Mean nearest-neighbour distance and minimum direct gap of crystals that contain rhodium

The mean nearest-neighbour distance and minimum direct gap given here for 7 crystals that contain rhodium come from vdW-DF-cx calculations in SIESTA. Mean atomic masses follow from the formulas, not from the calculations.

\begin{tabular}{lrrr}
\hline
crystal & mean nearest-neighbour distance (Å) & mean atomic mass (u) & minimum direct gap (eV) \\
\hline
NbRhPb (half-Heusler) & 2.7062 & 134 & 0.96 \\
NbRhSn (half-Heusler) & 2.6692 & 105 & 0.87 \\
NbRhGe (half-Heusler) & 2.5738 & 89 & 0.99 \\
NbRhSi (half-Heusler) & 2.5442 & 75 & 0.75 \\
CuRhO2 (R-3m) & 1.8959 & 50 & 0.95 \\
Rb2NaRhF6 (Fm-3m) & 2.2236 & 41 & 1.91 \\
K2NaRhF6 (Fm-3m) & 2.2060 & 32 & 1.95 \\
\hline
\end{tabular}

- NbRhPb has the largest mean nearest-neighbour distance in the table (2.7062 Å), CuRhO2 the smallest mean nearest-neighbour distance (1.8959 Å).
- A higher mean atomic mass tends to go with a larger mean nearest-neighbour distance.
- Against this, CuRhO2 has a higher mean atomic mass than Rb2NaRhF6 (50 u against 41 u) but a smaller mean nearest-neighbour distance (1.8959 Å against 2.2236 Å).